**Calculated effective hole mass, minimum optical phonon frequency, longitudinal speed of sound and formation energy of crystals of four elements**

The entries of the following table give the effective hole mass, minimum optical phonon frequency, longitudinal speed of sound and formation energy of 11 crystals of four elements, as computed with r2SCAN in the unnamed plane-wave code.

```
crystal              hole mass (mₑ)  min. optical phonon at Γ (cm⁻¹)  longitudinal speed of sound (km/s)  formation energy (eV/atom)
MgZnHgTe3 (P3m1)                0.2                             25.2                               3.313                     -0.5840
GaInCdTe4 (I-4)                 0.3                             48.5                               2.984                     -0.4935
Zn3CdTe3Se (P3m1)               0.3                             28.9                               3.712                     -0.5785
ScAl2GaN4 (P4/mmm)              0.4                            147.7                               9.880                     -1.2072
BeCd5Se3S3 (P3m1)               0.4                             22.9                               4.016                     -0.7795
Zn2CdHgS4 (P3m1)                0.4                             28.1                               4.272                     -0.7236
Be2CdHgS4 (P3m1)                0.6                             32.0                               4.702                     -0.7247
SiGeSn2O8 (Cmm2)                1.5                            147.3                               8.036                     -2.0284
Ba3ZrSn2O9 (P4/mmm)             1.8                             79.7                               6.580                     -2.8478
LaYTa2O8 (C2)                   2.0                            107.9                               5.617                     -3.5269
LuGa2InO6 (P-3m1)               2.5                             80.5                               6.404                     -2.4670
```

Among all entries, the highest longitudinal speed of sound is found for ScAl2GaN4 and the lowest longitudinal speed of sound for GaInCdTe4, with values of 9.880 km/s and 2.984 km/s respectively. Sorting the crystals by formation energy reveals a general tendency for the longitudinal speed of sound to be lower where the formation energy is higher. The trend does not hold for every pair. For ScAl2GaN4 the formation energy is -1.2072 eV/atom, higher than the -3.5269 eV/atom of LaYTa2O8, but the longitudinal speed of sound of ScAl2GaN4 is 9.880 km/s, which is higher than the 5.617 km/s found for LaYTa2O8. These calculations do not settle whether every crystal listed can be made, and some of them have so far existed only on paper.